Table of crystals that contain selenium with densities of states near the Fermi level

Below are 12 crystals that contain selenium. Their densities of states near the Fermi level were calculated with LAK. The program was VASP. These calculations start from structures relaxed with rev-vdW-DF2. The mean atomic mass is not a result of the calculations. It follows from the formula.

```
crystal     structure  DOS within 0.2 eV of the Fermi level (states/eV per atom)  mean atomic mass (u)
WSnSe4          P-6m2                                                      0.230                103.07
Lu2AlAuSe5       P3m1                                                      0.120                107.64
ReWSe4          P-6m2                                                      0.323                114.32
Y2AlAuSe5        P3m1                                                      0.095                 88.51
HfPdSe4          P2/m                                                      0.122                100.13
HfWSnSe6         P3m1                                                      0.194                106.10
CuGeSeS            Pm                                                      0.416                 61.80
NbReSe3S         P3m1                                                      0.718                 91.35
Ti2VSe4S2        P3m1                                                      0.267                 58.52
TiSn2Se6         C2/m                                                      0.151                 84.35
NbWSe3S          P3m1                                                      0.432                 90.95
Ga2TeSe2          R3m                                                      0.253                 85.00
```

No crystal in the table has a density of states near the Fermi level above that of NbReSe3S, which is 0.718 states/eV per atom. No crystal has one below that of Y2AlAuSe5, which is 0.095 states/eV per atom. Sort the crystals by density of states near the Fermi level. The mean atomic mass then follows no clear trend. Take the 4 crystals that contain sulfur. Their densities of states near the Fermi level average 0.458 states/eV per atom. The remaining crystals average 0.186 states/eV per atom.